Results for crystals that contain selenium: band gap and minimum optical phonon frequency

Below you will find band gap and minimum optical phonon frequency of 17 crystals that contain selenium. The numbers come from LDA calculations run in the unnamed code.

| crystal | band gap (eV) | min. optical phonon at Γ (cm⁻¹) |
|---|---|---|
| MgZnSe2 (P-4m2) | 1.76 | 70.18 |
| CaTiSeO2 (Pmm2) | 1.24 | −187.02 |
| TeSeO6 (R-3) | 1.18 | 216.02 |
| SrTiSeO2 (Pmm2) | 1.09 | −127.40 |
| BaSeS (Cc) | 0.88 | 57.05 |
| MoSe2 (P6_3/mmc) | 0.72 | 28.63 |
| Sc2SeO2 (I-4m2) | 0.70 | 70.62 |
| Zn2HgSeS2 (Cm) | 0.69 | 40.74 |
| CaSeS (Cc) | 0.68 | 67.91 |
| HfSeS (P3m1) | 0.30 | 108.33 |
| Cd2HgSeS2 (Cm) | 0.18 | 32.38 |
| PtSe2 (CdI2 type) | 0.00 | 165.20 |
| As2SeO2 (I4/mmm) | 0.00 | −192.90 |
| InAu3Se2 (Pmmm) | 0.00 | −104.70 |
| Mg4Sb2Se (P4/mmm) | 0.00 | −36.30 |
| LiFeSeS (P3m1) | 0.00 | 83.82 |
| Sb2SeO2 (I4/mmm) | 0.00 | −53.75 |

We could not find any clear link between band gap and minimum optical phonon frequency in these results. LDA usually underestimates band gaps compared with measurement. A quick note on the table: negative frequencies stand for imaginary ones. An imaginary frequency means the structure is not stable in this form.